### Single layers: ionisation energy and band gap

Calculations with PBE0@PBE in GPAW provided the ionisation energy and band gap for the 8 single layers in the following table. Structural relaxation preceded the calculations and was done with r2SCAN.

| crystal | ionisation energy (eV) | band gap (eV) |
|---|---|---|
| Ge3Sb2O9 | 7.744 | 6.3 |
| WSe2 | 5.674 | 2.6 |
| SbBrO | 7.681 | 3.3 |
| InS | 7.194 | 3.3 |
| Sn3BiSb5Te12 | 5.380 | 1.5 |
| Cd2I3Cl | 7.373 | 3.9 |
| PtSnSe4 | 6.381 | 2.2 |
| PbBr2 | 7.972 | 4.3 |

Where the ionisation energy is higher, the band gap is in most cases larger too. Compared with Cd2I3Cl, SbBrO has the higher ionisation energy (7.681 eV against 7.373 eV), but its band gap, 3.3 eV, is smaller than the 3.9 eV of Cd2I3Cl.